Calculations with PBEsol, carried out in Quantum ESPRESSO 7.5, yielded the band gaps of the 6 crystals of space group Cm that contain fluorine shown in the table. No calculation is involved in the mean atomic mass, which is given by the formula of each crystal.

| crystal | band gap (eV) | mean atomic mass (u) |
|---|---|---|
| Ga4N3F3 | 0.577 | 37.8 |
| Ga4As3F3 | 0.760 | 56.1 |
| LiAgF2 | 0.874 | 38.2 |
| Ga4P3F3 | 1.916 | 42.9 |
| CaHf2ZnO4F4 | 4.029 | 50.2 |
| GaInH6N2F6 | 4.777 | 20.8 |

Values of band gap extend from 0.577 eV, calculated for Ga4N3F3, up to 4.777 eV, calculated for GaInH6N2F6. Within this set, the band gap gives no clear indication of the mean atomic mass. Along the series Ga4N3F3 0.577 eV, Ga4P3F3 1.916 eV, Ga4As3F3 0.760 eV, where only one element changes down a group, the band gap rises at some steps and falls at others.